For 7 crystals of the CdI2 type, the density and volume per atom were calculated with vdW-DF-cx in VASP 6.6.1, and the table gathers the results. Unlike the other columns, the mean atomic mass comes straight from the formula rather than from the calculations.

| crystal | mean atomic mass (u) | density (g/cm³) | volume per atom (Å³) |
|---|---|---|---|
| TaSe2 | 113.0 | 8.815 | 21.28 |
| FeI2 | 103.2 | 5.775 | 29.68 |
| SnSe2 | 92.2 | 5.949 | 25.74 |
| PtS2 | 86.4 | 8.170 | 17.56 |
| TaS2 | 81.7 | 7.212 | 18.81 |
| HfS2 | 80.9 | 6.180 | 21.73 |
| SnS2 | 60.9 | 4.429 | 22.85 |

In most rows, volume per atom and density pull in opposite directions: a larger volume per atom usually comes with a lower density. TaSe2 and PtS2 do not fit the pattern. The volume per atom of TaSe2, 21.28 Å³, is larger than that of PtS2, 17.56 Å³, but its density is higher: 8.815 g/cm³ versus 8.170 g/cm³. TaSe2 packs its atoms less tightly than PtS2 does, yet it is the denser crystal. The explanation lies in the mean atomic mass, 113.0 u for TaSe2 and 86.4 u for PtS2. Divided by the volume per atom, the heavier atoms give TaSe2 the higher density.